Below are 10 point defects in crystals that contain germanium. For each, the change in volume per atom and maximum atomic spin moment are given. The values come from PBEsol calculations in Quantum ESPRESSO 7.5.

| crystal | crystal structure | defect | change in volume (%) | max. spin moment of an atom (μB) |
|---|---|---|---|---|
| Si6Ge5C | P3m1 | V-doped, cell of 36 atoms | 0.293 | 1.14 |
| GeO2 | I4_1/amd | P-doped, cell of 30 atoms | 5.218 | 0.38 |
| Ge2SiN4 | I-42d | 12.5% In | 3.180 | 0.10 |
| HfTi2GeO8 | P3 | 4.17% N | 0.697 | 0.55 |
| Na2GeO3 | Cmc2_1 | Sb-doped, cell of 36 atoms | 2.549 | 0.17 |
| Ge3N4 | I-43d | C-doped, cell of 28 atoms | 1.039 | 0.41 |
| Sc2SiGeO7 | Cm | 4.76% N | 0.896 | 0.50 |
| Si3GeO8 | C2/m | 4.17% N | 0.598 | 0.53 |
| Ti3GeO8 | C222 | 12.5% N | 1.197 | 0.51 |
| Si2GeO6 | C2 | 12.5% Al | 2.008 | 0.15 |

P-doped GeO2 has the largest change in volume per atom in the table, 5.218 %. V-doped Si6Ge5C has the smallest change in volume per atom, 0.293 %. The change in volume per atom and the maximum atomic spin moment tend to move in opposite directions. A larger change in volume per atom usually comes with a smaller maximum atomic spin moment. Compare P-doped GeO2 and Si2GeO6 with 12.5% Al. The change in volume per atom of P-doped GeO2 is larger: 5.218 % against 2.008 %. But its maximum atomic spin moment is larger: 0.38 μB against 0.15 μB.